The maximum atomic spin moment and maximum gap near the Fermi level in this table come from LDA calculations in GPAW and cover 9 point defects in crystals that contain boron. All structures come from an earlier relaxation with r2SCAN.

| crystal | crystal structure | defect | max. spin moment of an atom (μB) | max. gap near the Fermi level (eV) |
|---|---|---|---|---|
| CaB2S4 | Cccm | Sc-doped, cell of 42 atoms | 0.470 | 1.94 |
| BN | zinc blende | F interstitial, cell of 55 atoms | 0.291 | 2.31 |
| InBO3 | R-3c | In vacancy, cell of 39 atoms | 0.181 | 2.82 |
| BSbO4 | I-4 | Li interstitial, cell of 25 atoms | 0.177 | 1.58 |
| AlGaB4N6 | Pm | B vacancy (site 3 of 4), cell of 23 atoms | 0.166 | 2.17 |
| AlBN2 | P-4m2 | Pb-doped, cell of 32 atoms | 0.132 | 2.31 |
| BPO4 | I-4 | 12.5% Zn | 0.127 | 6.35 |
| BaAlBO3F2 | P-62c | Ba vacancy, cell of 47 atoms | 0.100 | 6.24 |
| AlGaB2N4 | Amm2 | N vacancy (next to 2 Al and 2 B), cell of 31 atoms | 0.059 | 1.87 |

Maximum gap near the Fermi level ranges from 1.58 eV for the Li interstitial in BSbO4 up to 6.35 eV for BPO4 with 12.5% Zn. Maximum gap near the Fermi level does not follow maximum atomic spin moment in any obvious way in these data. For the crystals that contain oxygen, 4 in all, the maximum gap near the Fermi level averages 4.25 eV. For the remaining ones it averages 2.12 eV.